Computed bulk modulus, transverse speed of sound and longitudinal speed of sound for crystals of space group I-42m

Using SevenNet-l3i5 as implemented in SevenNet 0.13.0, we obtain the bulk modulus, transverse speed of sound and longitudinal speed of sound of 19 crystals of space group I-42m, shown in the table.

| crystal | bulk modulus (GPa) | transverse speed of sound (km/s) | longitudinal speed of sound (km/s) |
|---|---|---|---|
| Fe2Co5NiPt8 | 227 | 1.8 | 4.32 |
| Al4CN2O | 171 | 5.3 | 9.67 |
| Al4CSN2 | 153 | 4.9 | 9.17 |
| Al4SeCN2 | 135 | 4.1 | 7.79 |
| Li4VMnCo2P4 | 74 | 3.3 | 5.84 |
| Th4AsP3Te4 | 73 | 1.6 | 3.49 |
| Th4As3PTe4 | 70 | 1.6 | 3.42 |
| Ba6SiGeO10 | 68 | 2.4 | 4.48 |
| LiAg2AsO4 | 64 | 1.4 | 3.80 |
| HfCu2HgS4 | 61 | 1.5 | 3.64 |
| Zn4TeSe2S | 58 | 2.1 | 4.16 |
| TiCdCu2Se4 | 56 | 1.7 | 3.81 |
| ZrCdCu2Se4 | 54 | 1.4 | 3.59 |
| KLi2AsO4 | 50 | 3.1 | 5.39 |
| TiFeCu2Se4 | 49 | 1.5 | 3.54 |
| MgZnHg2Se4 | 45 | 1.6 | 3.30 |
| NaMn2InSe4 | 37 | 1.5 | 3.48 |
| ZnCdHg2Te4 | 36 | 1.4 | 2.88 |
| K2NaSbS4 | 16 | 1.2 | 2.79 |

Fe2Co5NiPt8 has the highest bulk modulus in the table (227 GPa), and K2NaSbS4 has the lowest bulk modulus (16 GPa). A higher bulk modulus largely goes together with a higher longitudinal speed of sound, though not for every pair of crystals. Compared with KLi2AsO4, Th4AsP3Te4 has a higher bulk modulus (73 GPa against 50 GPa) but a lower longitudinal speed of sound (3.49 km/s against 5.39 km/s), contrary to the trend.